### Films that contain silicon: mean nearest-neighbour distance and surface energy

The 7 films that contain silicon in the table are listed with their mean nearest-neighbour distance and surface energy. These were obtained from calculations with SevenNet-0+D3(BJ) in SevenNet.

```
crystal	crystal structure	film	mean nearest-neighbour distance (Å)	surface energy (J/m²)
SnSiO4(010)	Cmmm	12.9 Å	1.86	1.4
SiC(11-20)	R3m	4.6 Å	1.70	2.3
SiGeO4(001)	P2_1/c	7.0 Å	1.70	1.8
MgSiO3(001)	C2/m	5.6 Å	1.69	1.5
MgSiN2(11-20)	P3m1	4.7 Å	1.77	1.6
Si3N4(0001)	P6_3/m	5.9 Å	1.66	3.0
SiO2(100)	P4_12_12	5.0 Å	1.63	0.8
```

The highest surface energy belongs to Si3N4(0001) (3.0 J/m²), the lowest surface energy to SiO2(100) (0.8 J/m²). For these crystals, the mean nearest-neighbour distance gives no clear indication of the surface energy. Averaged over the 4 crystals that contain oxygen, the surface energy is 1.4 J/m². Averaged over the others, it is 2.3 J/m².